For 6 crystals that contain ruthenium, the degree of spin polarisation near the Fermi level and density of states near the Fermi level listed here come from calculations with vdW-DF-C09, carried out in SIESTA.

```
crystal           structure  degree of spin polarisation (%)  DOS within 0.2 eV of the Fermi level (states/eV per atom)
Ba2ZrRuO6            P4/mmm                              3.4                                                        0.5
Ba2TaRuO6             Fm-3m                             58.0                                                        0.4
SrRuO3                 Imma                             18.5                                                        0.5
Ba2RuPbO6            P4/mmm                             25.8                                                        0.2
BaRuO3     cubic perovskite                              5.0                                                        0.6
Sr2HfRuO6              C2/m                             82.6                                                        0.3
```

In most cases, the crystals with the higher degree of spin polarisation near the Fermi level turn out to be the ones with the lower density of states near the Fermi level. Ba2TaRuO6 and Ba2RuPbO6 go against the tendency: Ba2TaRuO6 has the higher degree of spin polarisation near the Fermi level of the two (58.0 % against 25.8 %), while its density of states near the Fermi level is higher (0.4 states/eV per atom against 0.2 states/eV per atom). Of all the crystals listed, BaRuO3 has the highest density of states near the Fermi level, namely 0.6 states/eV per atom, and Ba2RuPbO6 the lowest, namely 0.2 states/eV per atom.